Listed below are 15 crystals that contain zirconium. For each, the elastic constant C44, Young's modulus, mean nearest-neighbour distance and elastic constant C11 were calculated with rVV10, using the unnamed plane-wave code.

| crystal | C44 (GPa) | Young's modulus (GPa) | mean nearest-neighbour distance (Å) | C11 (GPa) |
|---|---|---|---|---|
| ZrSnSeS3 (P3m1) | 7.68 | 50.5 | 2.6277 | 115 |
| ZrWTe2S2 (P-6m2) | 12.37 | 29.8 | 2.7263 | 80 |
| ZrTeSe (P-3m1) | 12.14 | 49.6 | 2.8116 | 85 |
| Zr2TeSe2S (P3m1) | 5.23 | 35.1 | 2.7307 | 93 |
| ZrN (rock salt) | 112.88 | 361.4 | 2.3134 | 430 |
| Zr2Te3Se (P-3m1) | 13.24 | 46.6 | 2.8524 | 73 |
| Zr3TiTe8 (R-3m) | 4.16 | 30.0 | 2.8787 | 66 |
| ZrSn3Se8 (P-3m1) | 8.80 | 45.8 | 2.7657 | 96 |
| Zr4Te7Se (P3m1) | 5.39 | 35.0 | 2.9181 | 79 |
| ZrTiSe2S2 (P3m1) | 10.72 | 55.9 | 2.5638 | 111 |
| ZrTe2 (CdI2 type) | 15.36 | 48.4 | 2.9368 | 70 |
| Zr2Te3Se (P3m1) | 5.49 | 35.5 | 2.8817 | 82 |
| ZrNb3S8 (P-3m1) | 14.58 | 74.7 | 2.5163 | 149 |
| ZrCu2Cl6 (R-3) | 5.21 | 22.1 | 2.2851 | 41 |
| ZrPt3S8 (P-3m1) | 15.16 | 61.4 | 2.4546 | 135 |

The elastic constant C44 mostly rises with the Young's modulus. Crystals with a higher Young's modulus usually show a higher elastic constant C44. ZrSnSeS3 and ZrWTe2S2 go against this tendency. ZrSnSeS3 has the higher Young's modulus of the two (50.5 GPa against 29.8 GPa). Yet its elastic constant C44 is lower (7.68 GPa against 12.37 GPa). Another exception is the pair of ZrTiSe2S2 and Zr2Te3Se (P-3m1). ZrTiSe2S2 has the higher Young's modulus, with 55.9 GPa against 46.6 GPa. Yet the elastic constant C44 of ZrTiSe2S2 is lower, with 10.72 GPa against 13.24 GPa. Among these crystals, the elastic constant C44 is highest for ZrN (112.88 GPa). It is lowest for Zr3TiTe8 (4.16 GPa).